### Calculated distance to the site's neighbours, change in volume per atom and maximum atomic spin moment for a set of manganese-doped crystals that contain copper

For 9 manganese-doped crystals that contain copper, distance to the site's neighbours, change in volume per atom and maximum atomic spin moment were calculated with PBEsol in VASP 6.6.1 and are tabulated below.

| crystal | crystal structure | defect | mean distance to neighbours (Å) | change in volume (%) | max. spin moment of an atom (μB) |
|---|---|---|---|---|---|
| AlCoCu | half-Heusler | Mn-doped, cell of 24 atoms | 2.3351 | 0.109 | 1.137 |
| Cu3AsSe4 | I-42m | Mn-doped, cell of 32 atoms | 2.3733 | 0.961 | 3.426 |
| CuCrO2 | C2/m | Mn-doped, cell of 32 atoms | 2.0066 | 0.624 | 3.557 |
| CuCSN | R3m | Mn-doped, cell of 32 atoms | 1.8838 | 0.530 | 3.329 |
| SrCu2Sb2 | Cmme | Mn-doped, cell of 30 atoms | 2.6502 | 0.490 | 3.436 |
| Al5CuWMo | P4/mmm | Mn-doped, cell of 32 atoms | 2.6379 | -0.987 | 1.626 |
| CuPd | CsCl type | Mn-doped, cell of 32 atoms | 2.5784 | 0.474 | 3.726 |
| Al2Cu | CdI2 type | Mn-doped, cell of 27 atoms | 2.6915 | -0.429 | 2.435 |
| AlCu | R-3m | Mn-doped, cell of 32 atoms | 2.6659 | -0.154 | 2.586 |

Maximum atomic spin moment and change in volume per atom tend to increase together across the table. An exception is Mn-doped CuPd: its maximum atomic spin moment is larger than that of Mn-doped Cu3AsSe4 (3.726 μB against 3.426 μB), yet its change in volume per atom is smaller (0.474 % against 0.961 %). The maximum atomic spin moment is largest for Mn-doped CuPd, at 3.726 μB, and smallest for Mn-doped AlCoCu, at 1.137 μB. The 4 crystals that contain aluminium have a mean maximum atomic spin moment of 1.946 μB, against 3.495 μB for the rest.